**Calculated minimum direct gap, density and formation energy for crystals of space group F-43m**

The table lists minimum direct gap, density and formation energy for 7 crystals of space group F-43m. All values were calculated with PBE in VASP 6.6.1.

```
crystal	minimum direct gap (eV)	density (g/cm³)	formation energy (eV/atom)
K2MgSnO4	1.78	2.70	-1.6670
MgSc4ZnN4F4	1.91	3.58	-2.0915
NaTiTlF6	3.81	4.17	-2.9917
BaSrYTaO6	3.42	6.46	-3.1572
TiSiO4	4.21	1.85	-2.9249
ZnCdRh4O8	0.75	7.08	-0.8889
LaScTiSnO6	2.49	5.73	-2.8214
```

The formation energy ranges from -3.1572 eV/atom for BaSrYTaO6 to -0.8889 eV/atom for ZnCdRh4O8. Mostly, the formation energy is lower in crystals whose minimum direct gap is larger. Against the trend, TiSiO4 has a larger minimum direct gap than BaSrYTaO6, 4.21 eV against 3.42 eV, and a formation energy that is higher, -2.9249 eV/atom against -3.1572 eV/atom. Averaged over the 3 crystals that contain titanium, the formation energy comes to -2.9127 eV/atom. Over the others it comes to -1.9511 eV/atom.